**Computed outward shift of the neighbours and maximum shift of a host atom for aluminium vacancies in crystals that contain phosphorus**

All entries in the table come from PBEsol calculations in the unnamed code and give the outward shift of the neighbours and maximum shift of a host atom of 10 aluminium vacancies in crystals that contain phosphorus.

<table>
<tr><th>crystal</th><th>crystal structure</th><th>defect</th><th>mean outward shift of neighbours (Å)</th><th>max. shift of a host atom (Å)</th></tr>
<tr><td>Al4As3P</td><td>Amm2</td><td>Al vacancy (next to 3 As and 1 P), cell of 63 atoms</td><td>−0.215</td><td>0.28</td></tr>
<tr><td>AlGaIn2As2P2</td><td>Cm</td><td>Al vacancy (next to 4 P), cell of 31 atoms</td><td>−0.112</td><td>0.34</td></tr>
<tr><td>Al2SbP</td><td>P3m1</td><td>Al vacancy (next to 1 P and 3 Sb), cell of 35 atoms</td><td>−0.355</td><td>0.44</td></tr>
<tr><td>Al3As2P</td><td>Imm2</td><td>Al vacancy (next to 3 As and 1 P), cell of 53 atoms</td><td>−0.137</td><td>0.18</td></tr>
<tr><td>Al2In3P5</td><td>Imm2</td><td>Al vacancy, cell of 29 atoms</td><td>−0.231</td><td>0.39</td></tr>
<tr><td>Al3GaAs3P</td><td>Pm</td><td>Al vacancy (next to 4 As), cell of 31 atoms</td><td>−0.289</td><td>0.31</td></tr>
<tr><td>Al4GaInAs2P4</td><td>C2</td><td>Al vacancy (site 4 of 4), cell of 47 atoms</td><td>−0.282</td><td>0.44</td></tr>
<tr><td>Al4CdP4Se</td><td>R3m</td><td>Al vacancy (site 4 of 4), cell of 39 atoms</td><td>0.150</td><td>0.28</td></tr>
<tr><td>AlP</td><td>zinc blende</td><td>Al vacancy, cell of 53 atoms</td><td>−0.060</td><td>0.06</td></tr>
<tr><td>Al2In5P5N2</td><td>Imm2</td><td>Al vacancy (next to 4 P), cell of 27 atoms</td><td>−0.480</td><td>1.63</td></tr>
</table>

Crystals with a larger outward shift of the neighbours tend to have a smaller maximum shift of a host atom. Compared with the Al vacancy in Al4As3P, the Al vacancy in AlGaIn2As2P2 has a larger outward shift of the neighbours (−0.112 Å versus −0.215 Å) and yet a larger maximum shift of a host atom (0.34 Å versus 0.28 Å). A further departure occurs for the Al vacancy in Al2In3P5 and the Al vacancy in Al3GaAs3P: although the Al vacancy in Al2In3P5 has a larger outward shift of the neighbours (−0.231 Å versus −0.289 Å), its maximum shift of a host atom (0.39 Å) is larger than that of the Al vacancy in Al3GaAs3P (0.31 Å). The Al vacancy in AlP sits at the bottom of the maximum shift of a host atom range with 0.06 Å, and the Al vacancy in Al2In5P5N2 at the top with 1.63 Å.